For 17 crystals that contain silicon, the table gives the minimum direct gaps. The calculations used PBE+D3 as implemented in SIESTA. We took the structures from earlier relaxations with PBE. Mean atomic masses are taken from the formulas, not from the calculations. The calculations say nothing about whether each of these crystals can be made. Some are known only on paper.

```
crystal	structure	mean atomic mass (u)	minimum direct gap (eV)
Si2GeN4	P2_1/m	26	3.73
MgZnSi2N4	Pc	25	3.98
Si2GeN4	Imma	26	1.73
SiC	P6_3mc	20	2.85
SiO2	rutile	20	4.91
SiO2	I-4	20	6.14
ZnAl6SiN8	Pm	23	3.90
SiGeO4	C222_1	27	3.98
SiO2	C222_1	20	5.81
Si3N4	P6_3/m	20	4.33
Zn2SiGeN4	P2_1	36	2.76
Mg2SiSnN4	I-4	31	2.44
Si5GeN8	Pm	23	4.14
ZnSiS3	R3c	38	0.50
Si2Ge3SnN8	Pm	36	2.08
MgSiO3	C2/c	20	4.61
Si3Ge3N8	Cc	30	3.22
```

Crystals with a higher mean atomic mass mostly have a smaller minimum direct gap. Compare MgZnSi2N4 and SiC. The mean atomic mass is 25 u for MgZnSi2N4 and 20 u for SiC. The minimum direct gap of MgZnSi2N4, 3.98 eV, is nevertheless larger than that of SiC, 2.85 eV. Of all entries, SiO2 (I-4) has the largest minimum direct gap (6.14 eV). ZnSiS3 has the smallest (0.50 eV).